For 12 point defects in crystals that contain germanium, the outward shift of the neighbours and maximum gap near the Fermi level were calculated with PBEsol using GPAW, and the results are given below.

```
crystal    crystal structure                                             defect  mean outward shift of neighbours (Å)  max. gap near the Fermi level (eV)
Mg2SiGeN4                 Pc  Ge-on-Mg antisite (site 2 of 2), cell of 32 atoms                                 0.120                                 1.6
Si5GeN8                 R-3m  Ge-on-Si antisite (4-fold site), cell of 28 atoms                                 0.067                                 2.5
SiGe5                 C222_1                Ge-on-Si antisite, cell of 24 atoms                                 0.036                                 0.2
GeSnO4                Pmn2_1                       Sn vacancy, cell of 23 atoms                                 0.035                                 1.0
Si3Ge3N8                  Pm         Si vacancy (site 1 of 3), cell of 27 atoms                                 0.026                                 2.4
Si5Ge3                   R3m  Si-on-Ge antisite (site 1 of 3), cell of 32 atoms                                -0.033                                 0.5
Si3Ge                   Cmcm                Si-on-Ge antisite, cell of 32 atoms                                -0.037                                 0.4
Si3Ge7                   R3m  Si-on-Ge antisite (site 5 of 7), cell of 30 atoms                                -0.039                                 0.3
SiGe                      Cm  Si-on-Ge antisite (site 1 of 5), cell of 30 atoms                                -0.040                                 0.4
Si8Ge7C                   C2  Si-on-Ge antisite (site 2 of 4), cell of 32 atoms                                -0.040                                 0.2
GeSn3O8                 P2/m  Ge-on-Sn antisite (site 2 of 2), cell of 24 atoms                                -0.107                                 0.6
SiGeO4                  P2_1          O vacancy (site 2 of 4), cell of 23 atoms                                -0.278                                 3.9
```

In this table, outward shift of the neighbours and maximum gap near the Fermi level show no clear relation. Of all entries, the Ge-on-Mg antisite in Mg2SiGeN4 has the largest outward shift of the neighbours, 0.120 Å, and the O vacancy in SiGeO4 the smallest, -0.278 Å. Averaged over the 3 crystals that contain nitrogen, the outward shift of the neighbours is 0.071 Å, compared with -0.056 Å for the rest.